Density and volume per atom computed for crystals of space group Pm-3m that contain nitrogen

This table lists the density and volume per atom of 9 crystals of space group Pm-3m that contain nitrogen, calculated with LDA in Quantum ESPRESSO. The mean atomic mass is not a calculated result. It follows directly from the chemical formula.

| crystal | density (g/cm³) | mean atomic mass (u) | volume per atom (Å³) |
|---|---|---|---|
| Hf4CN3 | 14.06 | 96.00 | 11.338 |
| Sc3AuN | 7.20 | 69.17 | 15.943 |
| Sc3InN | 5.25 | 52.74 | 16.671 |
| Zr4CN3 | 7.36 | 52.37 | 11.807 |
| Mn3GaN | 8.22 | 49.71 | 10.040 |
| ZrTi3N4 | 6.14 | 36.36 | 9.830 |
| V4C3N | 6.22 | 31.73 | 8.469 |
| Ti4CN3 | 5.53 | 30.69 | 9.221 |
| GaAl3N4 | 5.11 | 25.84 | 8.398 |

A higher mean atomic mass goes, for most of the crystals, with a larger volume per atom. One case that departs from this is Hf4CN3, whose mean atomic mass of 96.00 u exceeds the 52.74 u of Sc3InN, while its volume per atom of 11.338 Å³ is smaller than the 16.671 Å³ of Sc3InN. Values of the volume per atom lie between 8.398 Å³, for GaAl3N4, and 16.671 Å³, for Sc3InN.